The table below lists the density, formation energy and density of states near the Fermi level of 9 crystals that contain zirconium. All values were calculated with PBEsol in VASP 6.6.1.

```json
[
  {"crystal": "ZrTaB2", "structure": "P4/mmm", "density (g/cm³)": 9.432, "formation energy (eV/atom)": -0.5459, "DOS within 0.2 eV of the Fermi level (states/eV per atom)": 0.32},
  {"crystal": "ZrHgSeO2", "structure": "P4/mmm", "density (g/cm³)": 7.253, "formation energy (eV/atom)": -1.6841, "DOS within 0.2 eV of the Fermi level (states/eV per atom)": 0.31},
  {"crystal": "Zr4CN3", "structure": "R-3m", "density (g/cm³)": 7.212, "formation energy (eV/atom)": -1.7315, "DOS within 0.2 eV of the Fermi level (states/eV per atom)": 0.30},
  {"crystal": "Zr2SeC", "structure": "P6_3/mmc", "density (g/cm³)": 7.088, "formation energy (eV/atom)": -1.3263, "DOS within 0.2 eV of the Fermi level (states/eV per atom)": 0.19},
  {"crystal": "CaZrFe4", "structure": "F-43m", "density (g/cm³)": 6.931, "formation energy (eV/atom)": 0.0172, "DOS within 0.2 eV of the Fermi level (states/eV per atom)": 0.76},
  {"crystal": "ZrV9", "structure": "P-6m2", "density (g/cm³)": 6.460, "formation energy (eV/atom)": 0.3493, "DOS within 0.2 eV of the Fermi level (states/eV per atom)": 1.77},
  {"crystal": "ZrTiNi4Si4", "structure": "Cmmm", "density (g/cm³)": 6.181, "formation energy (eV/atom)": -0.7956, "DOS within 0.2 eV of the Fermi level (states/eV per atom)": 0.67},
  {"crystal": "ZrVMoSi6", "structure": "P2", "density (g/cm³)": 5.366, "formation energy (eV/atom)": -0.5617, "DOS within 0.2 eV of the Fermi level (states/eV per atom)": 0.37},
  {"crystal": "ZrTiSi2", "structure": "Pmmn", "density (g/cm³)": 5.001, "formation energy (eV/atom)": -0.6400, "DOS within 0.2 eV of the Fermi level (states/eV per atom)": 0.41}
]
```

Of all entries, ZrV9 shows the highest formation energy, at 0.3493 eV/atom, while Zr4CN3 shows the lowest formation energy, at −1.7315 eV/atom. In most cases, a higher formation energy goes together with a higher density of states near the Fermi level. The trend does not hold for ZrTaB2 and ZrTiNi4Si4. Although ZrTaB2 has the higher formation energy of the two (−0.5459 eV/atom against −0.7956 eV/atom), its density of states near the Fermi level is lower than that of ZrTiNi4Si4 (0.32 states/eV per atom against 0.67 states/eV per atom).